**Calculated lattice parameter a, elastic constant C44, Drude plasma energy and product of resistivity and mean free path of crystals of the Cu3Au type**

In the table, 17 crystals of the Cu3Au type appear with their lattice parameter a, elastic constant C44, Drude plasma energy and product of resistivity and mean free path. Each value was calculated with PBE in VASP 6.6.1.

```
crystal	a (Å)	C44 (GPa)	Drude plasma energy (eV)	resistivity × mean free path (×10⁻¹⁶ Ω m²)
Zn3Au	3.96	10	9.15	8.30
Mg3Al	4.38	26	8.04	8.62
LuGa3	4.22	38	7.25	9.17
Mg3Sn	4.49	21	7.08	10.90
YGa3	4.28	38	6.98	9.35
NiPt3	3.88	101	6.95	4.50
ScGa3	4.12	34	6.94	8.82
Pd3Pt	3.94	70	6.79	4.50
ZrAl3	4.10	73	6.68	9.53
ScIn3	4.54	21	6.08	10.74
TiRh3	3.85	169	5.96	6.98
MgPd3	3.97	63	5.80	8.30
ScAl3	4.11	69	5.70	13.33
LaIn3	4.79	30	5.63	12.25
ScPd3	4.01	83	4.71	11.71
GaNi3	3.58	113	4.23	9.91
VPd3	3.90	109	4.15	8.92
```

Of all entries, TiRh3 had the highest elastic constant C44 (169 GPa) and Zn3Au the lowest elastic constant C44 (10 GPa). Crystals with a higher elastic constant C44 mostly had a smaller lattice parameter a, though the tendency was not strict. For YGa3 compared with Zn3Au, the tendency was reversed. The elastic constant C44 was 38 GPa against 10 GPa, while the lattice parameter a was 4.28 Å against 3.96 Å, so YGa3 had the higher elastic constant C44 and still the larger lattice parameter a. The values ScAl3 69 GPa, ScGa3 34 GPa, ScIn3 21 GPa showed the elastic constant C44 falling at each step as one element was taken further down its group.